Calculations with rev-vdW-DF2 in VASP were carried out for 10 sheets that contain selenium. The table lists the resulting ionisation energy, layer spacing, energy above the bulk and mean nearest-neighbour distance.

| crystal | form | ionisation energy (eV) | layer spacing (Å) | energy above the bulk (J/m²) | mean nearest-neighbour distance (Å) |
|---|---|---|---|---|---|
| Ge2Bi2Se5 | 2 layers | 5.47 | 16.261 | 0.314 | 2.8460 |
| InSe | 2 layers | 5.82 | 8.369 | 0.255 | 2.6713 |
| WSe2 | 4 layers | 5.11 | 6.554 | 0.374 | 2.5454 |
| ZrSe2 | 2 layers | 5.72 | 6.147 | 0.349 | 2.6960 |
| PbSe | 2 layers | 4.63 | 5.995 | 0.441 | 2.8312 |
| PtSn3Se8 | 2 layers | 5.99 | 5.885 | 0.324 | 2.6131 |
| SnSe | 2 layers | 4.54 | 5.801 | 0.494 | 2.7462 |
| GeSnTeSe | 4 layers | 4.83 | 5.797 | 0.520 | 2.7245 |
| Ti2Tl2AsPSe10 | 2 layers | 5.81 | 5.739 | 0.302 | 2.4439 |
| Ge3SnSe4 | 2 layers | 4.83 | 5.701 | 0.425 | 2.5941 |

The ionisation energy was highest for PtSn3Se8 (5.99 eV) and lowest for SnSe (4.54 eV). In most cases, the crystals with the higher ionisation energy showed the lower energy above the bulk. Against the tendency, PtSn3Se8 shows a higher ionisation energy than Ti2Tl2AsPSe10 (5.99 eV vs. 5.81 eV), while its energy above the bulk is higher (0.324 J/m² vs. 0.302 J/m²).